The table lists the band gap, lattice parameter a and density of 15 crystals with the zinc-blende structure, calculated with r2SCAN+rVV10 in VASP.

```
crystal  band gap (eV)  a (Å)  density (g/cm³)
BN                4.94   3.61            3.502
ZnO               1.08   4.55            5.742
TaN               0.00   4.73           12.215
BAs               1.34   4.78            5.215
ScN               2.78   4.87            3.381
ZnS               2.72   5.37            4.183
CuBr              0.87   5.63            5.352
MgS               4.12   5.64            2.088
ZnSe              1.87   5.65            5.327
InP               1.07   5.88            4.752
SiSn              0.76   6.01            4.491
ZnTe              1.83   6.09            5.679
GeTe              0.00   6.67            4.482
PbSe              0.68   6.81            6.030
PbTe              0.64   7.24            5.860
```

The table shows a tendency for the band gap to decrease as the density increases. ZnO departs from this tendency: its density is higher than that of GeTe (5.742 g/cm³ against 4.482 g/cm³), yet its band gap is larger (1.08 eV against 0.00 eV). Another exception involves ZnTe and SiSn. The density of ZnTe is higher than that of SiSn, at 5.679 g/cm³ versus 4.491 g/cm³, but its band gap of 1.83 eV is larger than the 0.76 eV of SiSn.